Table of band gap, ionisation energy and electron affinity for films that contain aluminium

Below are LDA values of band gap, ionisation energy and electron affinity for 15 films that contain aluminium, all calculated with SIESTA. All calculations used structures relaxed beforehand with PBE.

```
crystal            crystal structure    film  band gap (eV)  ionisation energy (eV)  electron affinity (eV)
AlInS3(11-20)                    R3c  12.7 Å           1.31                    6.44                   5.121
AlGaO3(10-11)                    R-3  12.2 Å           2.38                    7.32                   4.940
AlGaIn2N4(11-20)                P3m1   5.1 Å           0.54                    5.43                   4.880
Al5AsP4(100)                     I-4   4.4 Å           0.80                    5.42                   4.617
Al3GaSb3As(11-20)                R3m  10.8 Å           0.58                    4.91                   4.325
GaAlSb2(010)                      Cm  11.0 Å           0.61                    4.75                   4.145
AlIn2Sb3(100)                  I-4m2   4.6 Å           1.09                    4.96                   3.872
GaAlN2(11-20)                   P3m1   6.3 Å           2.20                    6.06                   3.865
AlP(11-20)                  wurtzite  15.5 Å           1.81                    5.65                   3.841
GaAlAs2(100)                  Pmn2_1   4.1 Å           1.90                    5.73                   3.826
Al2GaAs3(100)                   Imm2   4.1 Å           1.85                    5.59                   3.738
Sc2AlInN4(010)                  C2/m   4.8 Å           0.27                    3.93                   3.657
ScAlO3(11-20)                    R3c   7.7 Å           3.60                    6.87                   3.278
Sc3AlN4(11-20)                  R-3m   7.8 Å           0.15                    3.37                   3.217
ScAlN2(11-20)                   P3m1   6.7 Å           2.36                    4.52                   2.158
```

The ionisation energy is usually higher where the band gap is larger. Compared with AlInS3(11-20), ScAlN2(11-20) has a larger band gap (2.36 eV versus 1.31 eV) and yet a lower ionisation energy (4.52 eV versus 6.44 eV). AlGaO3(10-11) and ScAlN2(11-20) have nearly the same band gap, 2.38 eV and 2.36 eV, but their ionisation energy differs clearly, 7.32 eV against 4.52 eV.